For 11 crystals that contain antimony, the elastic constant C33, density and elastic constant C11 were calculated with PET-OMAD-S in UPET 0.3.1. The results follow.

```
crystal,C33 (GPa),density (g/cm³),C11 (GPa)
In5Sb2P3 (I-4m2),71.91,5.2,89.7
In5Sb3As2 (R3m),81.82,5.6,77.7
Ga4In3Sb7 (R3m),85.84,5.6,77.0
In2SbN (P-4m2),90.80,6.4,70.4
In8Sb4AsP3 (P3m1),99.35,5.4,77.2
AlGa7Sb8 (P3m1),100.09,5.4,85.0
AlGaSbAs (R3m),109.76,4.8,97.3
Ga7Sb3As4 (R3),115.51,5.5,107.5
Al2BSb3 (P3m1),131.47,4.7,98.2
InBSb2 (P3m1),131.78,6.1,70.1
AlSbPN (R3m),156.31,4.9,182.0
```

The elastic constant C11 and the density broadly move in opposite directions across the table. Ga7Sb3As4 and In5Sb2P3 depart from this. Ga7Sb3As4 has the higher elastic constant C11 (107.5 GPa against 89.7 GPa), yet its density is higher (5.5 g/cm³ against 5.2 g/cm³). Another case concerns AlSbPN and Al2BSb3. The elastic constant C11 is higher for AlSbPN (182.0 GPa versus 98.2 GPa), and yet the density of AlSbPN (4.9 g/cm³) is higher than that of Al2BSb3 (4.7 g/cm³). No crystal in the table exceeds the elastic constant C11 of AlSbPN, which is 182.0 GPa. None falls below that of InBSb2, which is 70.1 GPa.